We begin with a table of 11 crystals that contain oxygen and their volume per atom and Debye temperature. The values come from calculations with MACE-MPA-0, carried out in MACE 0.3.16. The column with the mean atomic mass is not calculated. Its values follow from the formula of each crystal.

```
crystal     structure  mean atomic mass (u)  volume per atom (Å³)  elastic Debye temperature (K)
SnO2             Pbca                    50                13.080                            468
Be2Al3GaO8         Pm                    21                10.883                            665
AlAuO2           R-3m                    64                11.531                            412
Zr3Hf3N4O6         Cm                    60                14.425                            453
Cu2SO           P-4m2                    44                13.947                            226
ScInO3         Pna2_1                    42                12.192                            522
LiSnNO         Pca2_1                    39                13.499                            383
Ti2GeSnO8         P-1                    35                10.898                            662
Sc2TiFeO6        Amm2                    29                17.105                            382
NaCu4SO3         P3m1                    40                12.710                            263
SrBiSbO6         P312                    57                15.905                            335
```

The Debye temperature of Be2Al3GaO8, 665 K, is the highest in the table, while that of Cu2SO, 226 K, is the lowest. There is a tendency in the table for the Debye temperature to be lower where the volume per atom is larger. The tendency is not without exceptions. Compare Zr3Hf3N4O6 with NaCu4SO3: the volume per atom of Zr3Hf3N4O6, 14.425 Å³, is larger than the 12.710 Å³ of NaCu4SO3, and yet the Debye temperature of Zr3Hf3N4O6, 453 K, is higher than that of NaCu4SO3, 263 K.